# Calculated electron affinity, band gap and ionisation energy for films that contain zirconium

Table of electron affinity, band gap and ionisation energy for 6 films that contain zirconium. The calculations were done in CP2K 2026.2 with LDA. The structures used here were relaxed with PBEsol first.

| crystal | crystal structure | film | electron affinity (eV) | band gap (eV) | ionisation energy (eV) |
|---|---|---|---|---|---|
| ZrSO(001) | P2_13 | 11.4 Å | 3.23 | 1.82 | 5.05 |
| ZrInAgTe3(010) | P2_1/m | 8.2 Å | 4.51 | 0.69 | 5.20 |
| ZrSe2(100) | P2_1/c | 12.8 Å | 5.42 | 0.29 | 5.71 |
| Zr2Ge4SeO11(10-11) | – | 12 Å, Se at the surface | 4.03 | 2.11 | 6.15 |
| ZrO2(100) | – | 8 Å, O at the surface | 4.28 | 3.45 | 7.73 |
| ZrTiO4(010) | Pc | 5.0 Å | 4.87 | 3.18 | 8.05 |

In most cases the crystal with the larger band gap also has the higher ionisation energy. ZrSO(001) and ZrSe2(100) don't fit this. The band gap of ZrSO(001) is larger (1.82 eV vs. 0.29 eV), but its ionisation energy of 5.05 eV is lower than the 5.71 eV of ZrSe2(100). Of all crystals in the table, ZrO2(100) has the largest band gap (3.45 eV) and ZrSe2(100) the smallest band gap (0.29 eV).